Crystals of space group P-3m1 compared by elastic constant C44, effective hole mass and Poisson's ratio

This table covers 10 crystals of space group P-3m1. For each, it gives the elastic constant C44, effective hole mass and Poisson's ratio, calculated with PBE+D3(BJ) in the unnamed code.

```
crystal	C44 (GPa)	hole mass (mₑ)	Poisson's ratio
ZrSn3S8	10.89	0.45	0.245
In2SeS	9.38	0.18	0.274
GaInSe2	8.79	0.14	0.261
WSeS	21.65	0.75	0.197
Sc2SeS2	0.65	1.17	0.417
PtSnS4	16.71	1.32	0.235
WMoO4	10.00	0.54	0.268
Sn3Se2S4	11.07	0.58	0.241
SnSeS	11.07	0.74	0.246
Al2SeS2	8.44	0.63	0.266
```

- The highest Poisson's ratio in the table belongs to Sc2SeS2 (0.417). The lowest Poisson's ratio belongs to WSeS (0.197).
- In most cases, a higher elastic constant C44 goes with a lower Poisson's ratio.
- An exception is In2SeS. Its elastic constant C44 of 9.38 GPa is higher than the 8.44 GPa of Al2SeS2. Its Poisson's ratio of 0.274 is higher than the 0.266 of Al2SeS2.